Each of the 13 elemental crystals in the table was calculated with PBEsol in Quantum ESPRESSO, and the columns give the Fermi velocity and density of states near the Fermi level that came out. We did not relax the structures with the same method. They had been relaxed with PBE before these calculations.

```
crystal  structure  mean Fermi velocity (×10⁵ m/s)  DOS within 0.2 eV of the Fermi level (states/eV per atom)
Ni             hcp                             2.1                                                       2.04
Pd             hcp                             2.2                                                       2.43
Ti          P6/mmm                             2.2                                                       0.98
Sc             hcp                             2.3                                                       2.02
Ti             fcc                             3.4                                                       1.72
V              bcc                             3.9                                                       1.78
Nb             bcc                             5.5                                                       1.54
Tl             hcp                            10.5                                                       0.45
Sn        I4_1/amd                            12.4                                                       0.50
Au             hcp                            12.7                                                       0.31
Ag            R-3m                            13.2                                                       0.28
In             bcc                            14.5                                                       0.47
Al             hcp                            15.2                                                       0.41
```

Al has the highest Fermi velocity in the table, at 15.2 ×10⁵ m/s, and Ni has the lowest Fermi velocity, at 2.1 ×10⁵ m/s. Most crystals with a higher density of states near the Fermi level show a lower Fermi velocity, but this holds as a tendency rather than a rule. An example that breaks the trend is V, which has a higher density of states near the Fermi level than Ti (P6/mmm) (1.78 states/eV per atom and 0.98 states/eV per atom) but a Fermi velocity that is higher (3.9 ×10⁵ m/s and 2.2 ×10⁵ m/s).